# Results: volume per atom and density of crystals of space group I4/mmm

For 8 crystals of space group I4/mmm, we calculated the volume per atom and density with PET-OMAD-S in UPET 0.3.1, and the results are collected below. Unlike the other columns, the mean atomic mass comes straight from the formula rather than from the calculations.

| crystal | volume per atom (Å³) | density (g/cm³) | mean atomic mass (u) |
|---|---|---|---|
| SiO2 | 17.66 | 1.883 | 20.0 |
| SrMg2 | 30.75 | 2.452 | 45.4 |
| BaCdSb2 | 30.71 | 6.667 | 123.3 |
| Sn2Pb2SeS3 | 25.41 | 6.756 | 103.4 |
| Ba2RuO4 | 14.79 | 7.052 | 62.8 |
| Ti2W | 16.05 | 9.645 | 93.2 |
| Zr2Hf2C3N | 12.25 | 9.991 | 73.7 |
| AgPd3 | 15.02 | 11.808 | 106.8 |

- The volume per atom is largest for SrMg2 and smallest for Zr2Hf2C3N, at 30.75 Å³ and 12.25 Å³ respectively.
- A higher density tends to go with a smaller volume per atom, although not in every case.
- One exception is BaCdSb2 against SiO2: BaCdSb2 has the higher density (6.667 g/cm³ against 1.883 g/cm³), yet its volume per atom is larger, at 30.71 Å³ compared with 17.66 Å³.
- BaCdSb2 is denser than SiO2 despite having more volume per atom. This is because its atoms are heavier on average: 123.3 u against 20.0 u.